The table holds 9 crystals that contain silicon. It lists their bulk modulus, mean nearest-neighbour distance and shear modulus. LAMMPS was used to compute these with rigid-ion Morse. The mean atomic mass does not come from the calculations. The formula fixes it.

```
crystal,structure,bulk modulus (GPa),mean nearest-neighbour distance (Å),mean atomic mass (u),shear modulus (GPa)
SiO2,C2,57.3,1.60,20.0,18.9
TiSiO4,I-4,108.6,1.64,23.3,34.4
SnSiO4,Pnc2,175.3,1.71,35.1,106.6
Zn4SiGeO8,P3m1,115.5,1.77,35.0,36.7
Al2SiO5,C2/c,269.9,1.77,20.3,115.3
TiSiO4,P-42_1m,258.6,1.86,23.3,137.6
ZrSiGe2O8,Pmmm,283.2,1.88,32.7,129.1
SiGe3Sn4O16,Immm,250.4,1.89,40.7,132.2
Sr2SiO4,I4/mmm,132.2,2.06,38.2,54.2
```

The mean nearest-neighbour distance mostly grows with the mean atomic mass. A few crystals may break this pattern. An exception: SnSiO4 has a mean atomic mass of 35.1 u, above the 23.3 u of TiSiO4 (P-42_1m). Its mean nearest-neighbour distance, 1.71 Å, is smaller than the 1.86 Å of TiSiO4 (P-42_1m). Sr2SiO4 has the largest mean nearest-neighbour distance in the table, at 2.06 Å. SiO2 has the smallest, at 1.60 Å.